## Point defects in crystals that contain cobalt with their calculated change in volume per atom and distance to the site's neighbours

Listed are 10 point defects in crystals that contain cobalt and their change in volume per atom and distance to the site's neighbours. The calculations used PET-OMAD-S and were carried out in UPET.

```
crystal      crystal structure                      defect  change in volume (%)  mean distance to neighbours (Å)
Co2NiS4                 spinel  Cu-doped, cell of 28 atoms                 0.979                           2.2024
Co9S8                    Fm-3m   P-doped, cell of 34 atoms                −0.053                           2.2091
Co2Ni2Si7Ge               Fmm2  As-doped, cell of 24 atoms                 1.558                           2.3576
CoNi3Si8                I4/mmm  As-doped, cell of 24 atoms                 1.778                           2.3791
LiCo6P4                  P-6m2                    12.5% Te                 5.680                           2.4287
TaCo3Ni3Mo                Amm2   V-doped, cell of 32 atoms                −1.147                           2.4974
YCo2Ge2                 I4/mmm  In-doped, cell of 25 atoms                 2.326                           2.5038
Al4CoNi3                  R-3m  Cu-doped, cell of 32 atoms                 0.773                           2.5112
Co3NiSi4                    R3                      25% Al                 2.289                           2.5514
Al3Co               Cu3Au type                    11.1% Ni                 0.301                           2.6828
```

- Among these crystals, Al3Co with 11.1% Ni has the largest distance to the site's neighbours (2.6828 Å) and Cu-doped Co2NiS4 the smallest distance to the site's neighbours (2.2024 Å).
- The distance to the site's neighbours and the change in volume per atom show no clear relation in this table.
- V-doped TaCo3Ni3Mo and In-doped YCo2Ge2 have nearly the same distance to the site's neighbours, 2.4974 Å and 2.5038 Å, but clearly different changes in volume per atom: −1.147 % and 2.326 %.